Table of lattice parameter a, Young's modulus and lattice parameter b for crystals of space group Immm that contain nitrogen

Below are the lattice parameter a, Young's modulus and lattice parameter b of 12 crystals of space group Immm that contain nitrogen, all calculated with SevenNet-0 in SevenNet.

| crystal | a (Å) | Young's modulus (GPa) | b (Å) |
|---|---|---|---|
| Ti2CrN3 | 2.99 | 227.16 | 4.183 |
| Ti4CrN5 | 3.00 | 289.07 | 4.217 |
| Hf2Nb2SiN5 | 3.03 | 234.15 | 4.389 |
| Ti4NbN5 | 3.03 | 319.58 | 4.300 |
| Ti2NbCN2 | 3.05 | 356.83 | 4.362 |
| HfTi4N5 | 3.06 | 330.90 | 4.323 |
| HfTi2N3 | 3.09 | 308.79 | 4.367 |
| Zr2Ti2CrN5 | 3.12 | 270.83 | 4.409 |
| Zr4TiN5 | 3.23 | 276.08 | 4.560 |
| YSc4N5 | 3.25 | 264.41 | 4.615 |
| Hf3C2N | 3.27 | 345.51 | 4.610 |
| Gd2TiN3 | 3.31 | 209.20 | 4.776 |

I can't see any clear relation between the lattice parameter b and the Young's modulus in this table.